Mean nearest-neighbour distance and Fermi velocity of crystals that contain copper

The table lists the mean nearest-neighbour distance and Fermi velocity of 11 crystals that contain copper. We calculate all values with rSCAN in VASP 6.6.1.

```
crystal               mean nearest-neighbour distance (Å)  mean Fermi velocity (×10⁵ m/s)
InCuSnBi (P3m1)                                    2.7818                             8.6
CuPtIrRu (P4mm)                                    2.6390                             4.9
Cu3Ag (Cmmm)                                       2.6306                            10.5
Al2CuAg (P-6m2)                                    2.6193                             9.2
Cu3Rh (Cmmm)                                       2.5721                             4.0
AlCu3 (P4/mmm)                                     2.5559                            10.6
VCu (CsCl type)                                    2.5406                             2.2
ZnCu (CsCl type)                                   2.5298                            14.1
Al2Cu (antifluorite)                               2.4805                            11.9
NiCu (WC type)                                     2.4717                             4.2
NiCu (CsCl type)                                   2.4188                             2.1
```

Sorting the crystals by mean nearest-neighbour distance does not bring the Fermi velocity into any clear order. ZnCu has the highest Fermi velocity in the table (14.1 ×10⁵ m/s), and NiCu (CsCl type) has the lowest Fermi velocity (2.1 ×10⁵ m/s). The mean nearest-neighbour distance is almost the same for CuPtIrRu (2.6390 Å) and Cu3Ag (2.6306 Å). Their Fermi velocities, 4.9 ×10⁵ m/s and 10.5 ×10⁵ m/s, are clearly different.